### Crystals of three elements: band gaps

The following table gives band gaps for 19 crystals of three elements, as calculated by VASP at the PBE0 level. Structure relaxation was carried out with PBEsol prior to the calculations reported here. The mean atomic mass is not a calculated result. It follows from the chemical formula.

```
crystal          structure  band gap (eV)  mean atomic mass (u)
InTlN2                P3m1           0.82                  86.8
HgCdTe2             P6_3mc           1.24                 142.1
Pb4SeS3               R-3m           1.24                 125.5
Zn4GeBr4             P-43m           1.78                  72.6
In3BN4                  Pm           1.79                  51.4
Sc3In2N5            I4/mmm           2.06                  43.5
Sc3BiN4               C2/m           2.10                  50.0
ZrPtGe        half-Heusler           2.32                 119.6
AlIn3N4               C2/m           2.48                  53.4
Cu4I3Br              P-43m           3.25                  89.3
Lu2SeO2              P-3m1           3.80                  92.2
KTaO3     cubic perovskite           4.25                  53.6
TiSi3O8               C2/m           4.37                  21.7
Li2CrO4               Cmcm           4.55                  18.6
Mg3ZnO4               P3m1           4.66                  25.3
BaZrO3    cubic perovskite           5.46                  55.3
Si5GeN8                 Pm           6.38                  23.2
NaSi2N3             Cmc2_1           6.47                  20.2
ZrSiO4               F-43m           7.16                  30.6
```

Of all entries, ZrSiO4 has the largest band gap, at 7.16 eV, and InTlN2 the smallest, at 0.82 eV. Band gap and mean atomic mass tend to move in opposite directions across the table.

Lu2SeO2 departs from the tendency relative to In3BN4: band gap 3.80 eV against 1.79 eV, mean atomic mass 92.2 u against 51.4 u. Its mean atomic mass is thus higher although its band gap is larger. For the 4 entries that contain silicon, the mean band gap is 6.09 eV. It is 2.79 eV for all other entries.